For 12 films that contain tellurium, the band gap, ionisation energy and electron affinity were calculated with HSE06@PBE using GPAW, and the results are collected in the table below. The calculations were performed on crystal structures that had first been relaxed with PBEsol.

```
crystal,crystal structure,film,band gap (eV),ionisation energy (eV),electron affinity (eV)
IrSbTe(100),Pca2_1,6.4 Å,0.79,5.17,4.38
Ge2SnTe2Se(11-20),P3m1,4.2 Å,0.93,4.70,3.77
Ge2TeS(010),Cm,9.9 Å,0.95,4.91,3.96
HgTe(110),–,"12 Å, Te at the surface",0.98,5.17,4.19
LiBiTeSe(100),Pmn2_1,6.7 Å,1.07,5.18,4.10
NaSbTeSe(11-20),R3m,8.4 Å,1.47,4.74,3.27
TeO2(001),P4_32_12,5.6 Å,2.07,6.63,4.56
ZnCd2Te2Se(11-20),P3m1,8.8 Å,2.16,5.83,3.68
Zn6Te5Se(100),C2,12.7 Å,2.45,5.70,3.25
ZnTe(10-10),wurtzite,7.4 Å,2.62,5.66,3.04
Cd2TeSe(11-20),P3m1,4.4 Å,2.93,6.19,3.26
Zn2TeS(11-20),P3m1,6.1 Å,2.96,6.16,3.20
```

In most cases, a higher ionisation energy is accompanied by a larger band gap. Compared with ZnTe(10-10), TeO2(001) has the higher ionisation energy (6.63 eV against 5.66 eV) and nevertheless the smaller band gap (2.07 eV against 2.62 eV), contrary to the tendency. The ionisation energy ranges from 4.70 eV for Ge2SnTe2Se(11-20) to 6.63 eV for TeO2(001).